The table gives maximum atomic spin moment, mean nearest-neighbour distance and Fermi velocity for 7 crystals that contain europium, calculated with PBEsol in VASP.

```json
[
  {"crystal": "Eu3Ga", "structure": "Fm-3m", "max. spin moment of an atom (μB)": 6.809, "mean nearest-neighbour distance (Å)": 3.283, "mean Fermi velocity (×10⁵ m/s)": 2.364},
  {"crystal": "EuF2", "structure": "fluorite", "max. spin moment of an atom (μB)": 6.662, "mean nearest-neighbour distance (Å)": 2.490, "mean Fermi velocity (×10⁵ m/s)": 0.838},
  {"crystal": "EuTe", "structure": "rock salt", "max. spin moment of an atom (μB)": 6.597, "mean nearest-neighbour distance (Å)": 3.186, "mean Fermi velocity (×10⁵ m/s)": 1.557},
  {"crystal": "Eu2TeS", "structure": "R-3m", "max. spin moment of an atom (μB)": 6.573, "mean nearest-neighbour distance (Å)": 2.968, "mean Fermi velocity (×10⁵ m/s)": 1.528},
  {"crystal": "SrEuNF", "structure": "R3m", "max. spin moment of an atom (μB)": 6.536, "mean nearest-neighbour distance (Å)": 2.525, "mean Fermi velocity (×10⁵ m/s)": 1.118},
  {"crystal": "EuGe2", "structure": "CdI2 type", "max. spin moment of an atom (μB)": 6.535, "mean nearest-neighbour distance (Å)": 2.700, "mean Fermi velocity (×10⁵ m/s)": 2.465},
  {"crystal": "EuGeN2", "structure": "P3m1", "max. spin moment of an atom (μB)": 6.381, "mean nearest-neighbour distance (Å)": 1.988, "mean Fermi velocity (×10⁵ m/s)": 0.948}
]
```

Mean nearest-neighbour distance ranges from 1.988 Å for EuGeN2 to 3.283 Å for Eu3Ga. Broadly, Fermi velocity rises with mean nearest-neighbour distance. The tendency fails for EuTe and EuGe2: mean nearest-neighbour distance 3.186 Å against 2.700 Å, Fermi velocity 1.557 ×10⁵ m/s against 2.465 ×10⁵ m/s. The crystal with the larger mean nearest-neighbour distance, EuTe, has the lower Fermi velocity.